The following table summarises calculated maximum shift of a host atom, maximum gap near the Fermi level and defect formation energy for 9 point defects in crystals that contain oxygen, obtained with PBEsol in VASP 6.6.1.

| crystal | crystal structure | defect | max. shift of a host atom (Å) | max. gap near the Fermi level (eV) | defect formation energy (eV) |
|---|---|---|---|---|---|
| LiAlSn2O6 | R3 | Sn vacancy (site 1 of 2), cell of 39 atoms | 0.6 | 1.72 | 10.0 |
| YTaSi2O8 | I-4 | O vacancy (site 2 of 2), cell of 23 atoms | 0.2 | 1.67 | 5.5 |
| AlGaIn2O6 | Cm | O vacancy (next to 1 Al and 2 Ga), cell of 29 atoms | 0.2 | 1.84 | 4.4 |
| Mg3B2O6 | Pnnm | H interstitial, cell of 45 atoms | 0.3 | 3.03 | 3.1 |
| Al2AsPO8 | I-4 | O interstitial, cell of 25 atoms | 1.3 | 3.25 | 1.7 |
| ScAl3O6 | P-3m1 | Al-on-Sc antisite, cell of 40 atoms | 0.1 | 3.49 | 1.4 |
| ScZnInO4 | R3m | In-on-Sc antisite, +3% biaxial strain in the (0001) plane, cell of 28 atoms | 0.1 | 1.46 | 4.8 |
| AlGa3GeO8 | Cm | H interstitial, cell of 27 atoms | 0.2 | 2.55 | 1.5 |
| LiInO2 | I4_1/amd | Li vacancy, +1.2% biaxial strain in the (001) plane, cell of 31 atoms | 0.1 | 1.87 | 4.6 |

The defect formation energy and the maximum gap near the Fermi level broadly move in opposite directions. Where the defect formation energy is higher, the maximum gap near the Fermi level is usually smaller. A counterexample is provided by the Sn vacancy in LiAlSn2O6, whose defect formation energy of 10.0 eV is higher than the 4.8 eV of the In-on-Sc antisite in ScZnInO4, while its maximum gap near the Fermi level of 1.72 eV is larger than that of the In-on-Sc antisite in ScZnInO4, which is 1.46 eV.

Defect energies are stated for neutral defects, with atoms exchanged with the pure elements.